For 6 point defects in crystals that contain nitrogen, the table gives maximum shift of a host atom, gap between filled and empty levels and outward shift of the neighbours. Everything in it was computed with GFN1-xTB in tblite.

\begin{tabular}{lrrrrr}
\hline
crystal & crystal structure & defect & max. shift of a host atom (Å) & gap between filled and empty levels (eV) & mean outward shift of neighbours (Å) \\
\hline
Si5SnN8 & Pm & Si vacancy (site 2 of 5), cell of 27 atoms & 1.33 & 0.594 & -0.1 \\
Si5GeN8 & Pm & N vacancy (site 8 of 8), cell of 27 atoms & 0.12 & 0.000 & -0.1 \\
Si2GeN4 & P2\_1/m & N vacancy (site 3 of 4), cell of 27 atoms & 0.11 & 0.000 & 0.0 \\
ZrSi4GeN8 & C2/m & Zr-on-Ge antisite, cell of 56 atoms & 0.13 & 1.212 & 0.0 \\
B2PN & R3m & B-on-N antisite, cell of 28 atoms & 0.07 & 0.000 & 0.0 \\
BN & R3m & B-on-N antisite, cell of 64 atoms & 0.43 & 0.978 & 0.1 \\
\hline
\end{tabular}

Broadly, the crystals with a larger maximum shift of a host atom are the ones with a larger gap between filled and empty levels, though there are exceptions. The Si vacancy in Si5SnN8 and the Zr-on-Ge antisite in ZrSi4GeN8 go against it. The maximum shift of a host atom of the Si vacancy in Si5SnN8 is larger than that of the Zr-on-Ge antisite in ZrSi4GeN8 (1.33 Å and 0.13 Å), but the gap between filled and empty levels of the Si vacancy in Si5SnN8 is smaller: 0.594 eV compared with 1.212 eV.